## Table: band gap, volume per atom and density of crystals of space group P6_3/mmc

You'll find 8 crystals of space group P6_3/mmc listed below together with their band gap, volume per atom and density, each calculated with r2SCAN using the unnamed plane-wave code.

```
crystal  band gap (eV)  volume per atom (Å³)  density (g/cm³)
PbS               1.73                 32.40             6.13
PbSe              1.48                 36.01             6.60
PbTe              1.38                 43.04             6.46
PbO               1.57                 20.74             8.94
Te                0.00                 36.60             5.79
SiSe3             0.00                 25.36             4.34
BiSe2             0.00                 28.54             7.12
In2Sb             0.00                 27.29             7.13
```

In PbO 1.57 eV, PbS 1.73 eV, PbSe 1.48 eV, PbTe 1.38 eV, with only one element going down the group, the band gap goes up and down rather than following a steady trend. Comparing band gap with density across these crystals, I find no recognisable pattern. The 4 crystals that contain lead have a mean band gap of 1.54 eV, compared with 0.00 eV for the rest.